# Calculated minimum optical phonon frequency, maximum zone-centre phonon frequency without LO shift, formation energy and volume per atom for crystals with the cubic Laves structure

We use UPET to calculate, with PET-MAD-S 1.6, the minimum optical phonon frequency, maximum zone-centre phonon frequency without LO shift, formation energy and volume per atom of 7 crystals with the cubic Laves structure. The table collects the results.

\begin{tabular}{lrrrr}
\hline
crystal & min. optical phonon at Γ (cm⁻¹) & max. phonon at Γ, no LO shift (cm⁻¹) & formation energy (eV/atom) & volume per atom (Å³) \\
\hline
Cu2Au & 39.07 & 347.6 & 0.030 & 13.381 \\
TaZn2 & 106.65 & 331.9 & -0.174 & 14.517 \\
HfZn2 & 97.59 & 279.4 & -0.271 & 15.943 \\
ScAl2 & 195.39 & 465.6 & -0.538 & 17.814 \\
NaAu2 & 64.03 & 197.7 & -0.375 & 20.300 \\
CaAl2 & 183.59 & 328.5 & -0.362 & 21.299 \\
LaAl2 & 84.12 & 262.5 & -0.537 & 22.614 \\
\hline
\end{tabular}

Crystals with a larger volume per atom mostly have a lower formation energy. The tendency fails for CaAl2 against ScAl2: the volume per atom of CaAl2 is larger (21.299 Å³ versus 17.814 Å³), and still its formation energy is higher (-0.362 eV/atom versus -0.538 eV/atom).

The 3 crystals that contain aluminium have a mean volume per atom of 20.576 Å³, while the others average 16.035 Å³. LaAl2 has the largest volume per atom in the table, 22.614 Å³, and Cu2Au has the smallest volume per atom, 13.381 Å³.